**Table of density and volume per atom for crystals of space group Cmcm**

The table below lists the density and volume per atom of 8 crystals of space group Cmcm, all of which I calculated with r2SCAN+D3(BJ) in VASP.

| crystal | density (g/cm³) | volume per atom (Å³) |
|---|---|---|
| CsAuO | 6.420 | 29.820 |
| TaPtTe5 | 8.595 | 27.988 |
| CuSe | 6.152 | 19.234 |
| WO3 | 6.037 | 15.941 |
| NbAuSe2O7 | 6.084 | 13.890 |
| NbCuSe2O7 | 4.895 | 13.149 |
| CuO2 | 5.829 | 9.073 |
| MgSiO3 | 4.160 | 8.013 |

Of the crystals listed, TaPtTe5 has the highest density, 8.595 g/cm³, and MgSiO3 the lowest, 4.160 g/cm³. I see a general tendency for the volume per atom to be larger in crystals whose density is higher. The volume per atom of TaPtTe5 is smaller than that of CsAuO (27.988 Å³ against 29.820 Å³), even though TaPtTe5 has the higher density (8.595 g/cm³ against 6.420 g/cm³). The density of a crystal is its mean atomic mass in u divided by its volume per atom in Å³, times 1.6605 to give g/cm³.